## Calculated electron affinity and minimum direct gap of films with (11-20) faces

For 11 films with (11-20) faces, the electron affinity and minimum direct gap were calculated with LDA in Quantum ESPRESSO, and the results are collected in the following table. The structures used here had previously been relaxed with PBE.

| crystal | crystal structure | film | electron affinity (eV) | minimum direct gap (eV) |
|---|---|---|---|---|
| Cs2O(11-20) | R-3m | 6.4 Å | 1.97 | 0.6 |
| In3As2P(11-20) | P3m1 | 8.6 Å | 4.40 | 0.8 |
| AlInSbAs(11-20) | R3m | 8.8 Å | 4.31 | 0.8 |
| AlGaInAs3(11-20) | P3m1 | 10.4 Å | 4.40 | 0.8 |
| ZnO(11-20) | wurtzite | 9.9 Å | 5.33 | 1.2 |
| Al5SbAs3P(11-20) | R3m | 8.2 Å | 4.45 | 1.2 |
| Cd2SeS(11-20) | R3m | 8.6 Å | 4.74 | 1.3 |
| CdS(11-20) | – | 8 Å, S at the surface | 4.70 | 1.6 |
| GaAlP2(11-20) | P3m1 | 9.7 Å | 4.25 | 1.8 |
| Cs2IF(11-20) | R-3m | 9.6 Å | 2.12 | 3.3 |
| MgBeO2(11-20) | P3m1 | 7.6 Å | 2.25 | 3.5 |

Within this set of crystals, the electron affinity shows no evident dependence on the minimum direct gap. At one end of the range lies ZnO(11-20), with an electron affinity of 5.33 eV, and at the other end lies Cs2O(11-20), with an electron affinity of 1.97 eV.